Minimum optical phonon frequency, maximum zone-centre phonon frequency without LO shift and mean nearest-neighbour distance for a set of crystals that contain palladium

Below are 15 crystals that contain palladium with their minimum optical phonon frequency, maximum zone-centre phonon frequency without LO shift and mean nearest-neighbour distance. I computed every value in LAMMPS 22 Jul 2025 at the EAM level.

```
crystal	min. optical phonon at Γ (cm⁻¹)	max. phonon at Γ, no LO shift (cm⁻¹)	mean nearest-neighbour distance (Å)
Au7Pd (Fm-3m)	51.72	140.52	2.8683
Ag3Au2Pd3 (P4mm)	70.10	181.66	2.7882
AgPd (WC type)	74.22	188.91	2.7946
Ni3Pd5 (Cmm2)	78.16	242.62	2.6210
CoNi2Pd (Cmmm)	90.33	291.36	2.5743
Ni2PdPt (P4mm)	96.13	270.70	2.5284
Co3Pd (Imm2)	108.57	291.08	2.5360
Fe2CoPd2 (I4mm)	113.50	279.46	2.4964
FeNiPdPt (Pmmm)	117.48	253.89	2.6027
Fe2Co2NiPd (P4/mmm)	120.86	275.75	2.4653
FeNiPd (Imm2)	131.58	237.59	2.5722
Fe3CoCuPd (Amm2)	134.44	262.24	2.5526
FeCoNiPd (Pmmm)	150.04	268.48	2.5898
FeNi2Pd (P4/mmm)	151.22	269.06	2.5853
FeCoPd2 (I-4m2)	154.52	241.80	2.6537
```

Of all the crystals here, CoNi2Pd has the highest maximum zone-centre phonon frequency without LO shift (291.36 cm⁻¹) and Au7Pd the lowest maximum zone-centre phonon frequency without LO shift (140.52 cm⁻¹). Crystals with a higher maximum zone-centre phonon frequency without LO shift mostly have a smaller mean nearest-neighbour distance. CoNi2Pd has a higher maximum zone-centre phonon frequency without LO shift than Ni2PdPt (291.36 cm⁻¹ against 270.70 cm⁻¹), yet its mean nearest-neighbour distance is larger (2.5743 Å against 2.5284 Å). Whether each of these crystals can be made is not something these calculations can tell. A few exist only on paper.